### Maximum shift of a host atom and density of states near the Fermi level of fluorine interstitials

This table covers 7 fluorine interstitials. Their maximum shift of a host atom and density of states near the Fermi level were calculated with PBEsol using GPAW.

| crystal | crystal structure | defect | max. shift of a host atom (Å) | DOS within 0.4 eV of the Fermi level (states/eV per atom) |
|---|---|---|---|---|
| Si3Ge4Sn | P3m1 | F interstitial, cell of 33 atoms | 0.048 | 0.09 |
| Ge | diamond | F interstitial, cell of 33 atoms | 0.038 | 0.11 |
| Ge5Sn3 | R3m | F interstitial, cell of 33 atoms | 0.060 | 0.12 |
| Si4Ge3C | Amm2 | F interstitial, cell of 33 atoms | 0.965 | 0.18 |
| SiGe2Pb | P-4m2 | F interstitial, cell of 33 atoms | 1.624 | 0.18 |
| Si2GeC | P3m1 | F interstitial, cell of 37 atoms | 0.091 | 0.19 |
| Si3Ge2C | P3m1 | F interstitial, cell of 25 atoms | 1.034 | 0.19 |

The maximum shift of a host atom ranges from 0.038 Å for the F interstitial in Ge to 1.624 Å for the F interstitial in SiGe2Pb. The maximum shift of a host atom and the density of states near the Fermi level mostly rise together in this table. Compared with the F interstitial in Si2GeC, the F interstitial in SiGe2Pb has a larger maximum shift of a host atom, 1.624 Å against 0.091 Å. Even so, its density of states near the Fermi level of 0.18 states/eV per atom is lower than that of the F interstitial in Si2GeC, 0.19 states/eV per atom.